Below are 6 crystals that contain chromium. For each, the table gives density of states near the Fermi level and net spin moment per atom as calculated with BLYP in SIESTA. Geometries were not relaxed here. They were taken from a relaxation with PBE.

| crystal | structure | DOS within 0.2 eV of the Fermi level (states/eV per atom) | net moment per atom (μB) |
|---|---|---|---|
| SrCr2As2 | I4/mmm | 0.7 | 0.000 |
| CrCuF4 | Cmmm | 0.3 | 0.500 |
| CrGeTe2 | Pnnm | 0.2 | 1.000 |
| CrCo2Si | Heusler | 0.5 | 1.000 |
| Cr2SbAs | P-6m2 | 0.6 | 1.380 |
| CrSe | NiAs type | 0.5 | 1.921 |

The largest net spin moment per atom is that of CrSe, at 1.921 μB. The smallest net spin moment per atom is that of SrCr2As2, at 0.000 μB. There is no clear link between density of states near the Fermi level and net spin moment per atom here.